How films with (110) faces compare in mean nearest-neighbour distance, net spin moment per atom and work function

Here are 15 films with (110) faces, each with its mean nearest-neighbour distance, net spin moment per atom and work function. The numbers come from calculations with PBEsol, run in the unnamed plane-wave code.

| crystal | crystal structure | film | mean nearest-neighbour distance (Å) | net moment per atom (μB) | work function (eV) |
|---|---|---|---|---|---|
| RaMo2(110) | – | 11 Å, Mo at the surface | 3.4222 | 3.340 | 3.74 |
| GdCd(110) | CsCl type | 21.0 Å | 3.1930 | 3.764 | 3.48 |
| TiAlAg2(110) | P4/mmm | 6.3 Å | 2.6798 | 0.124 | 4.41 |
| MnFeNiPt(110) | P4mm | 7.6 Å | 2.4645 | 1.929 | 4.75 |
| Al2CoCu(110) | – | 10 Å, Al at the surface | 2.4402 | 0.088 | 4.80 |
| MnCoNiPd(110) | Pmm2 | 8.5 Å | 2.4396 | 1.611 | 4.86 |
| FeNi(110) | P4/mmm | 8.7 Å | 2.4392 | 1.692 | 4.72 |
| Ni(110) | fcc | 18.4 Å | 2.4135 | 0.647 | 4.64 |
| MnAlCo2(110) | – | 10 Å, Al at the surface | 2.3998 | 1.052 | 4.81 |
| EuO(110) | – | 9 Å, Eu at the surface | 2.3793 | 3.497 | 2.37 |
| CoCu2(110) | C2/m | 7.1 Å | 2.3750 | 0.552 | 4.32 |
| Eu3Gd2O5(110) | – | 9 Å, Gd at the surface | 2.3679 | 3.549 | 3.13 |
| Ti3SeO5(110) | – | 10 Å, Se at the surface | 1.9798 | 0.024 | 5.49 |
| Ti3SO5(110) | – | 10 Å, S at the surface | 1.9643 | 0.019 | 5.86 |
| NiCuO4(110) | Imma | 4.0 Å | 1.8003 | 0.167 | 6.78 |

At the top of the net spin moment per atom scale sits GdCd(110), with 3.764 μB. At the bottom sits Ti3SO5(110), with 0.019 μB. Crystals with a larger work function tend to have a smaller net spin moment per atom. MnCoNiPd(110) and TiAlAg2(110) break the pattern. The work function of MnCoNiPd(110), 4.86 eV, is larger than the 4.41 eV of TiAlAg2(110). Even so, its net spin moment per atom is larger: 1.611 μB against 0.124 μB. The mean net spin moment per atom comes to 0.056 μB for the 3 crystals that contain titanium. It comes to 1.824 μB for all the others. A similar work function does not guarantee a similar net spin moment per atom. Al2CoCu(110) and MnCoNiPd(110) show this, with work function values of 4.80 eV and 4.86 eV but net spin moment per atom values of 0.088 μB and 1.611 μB.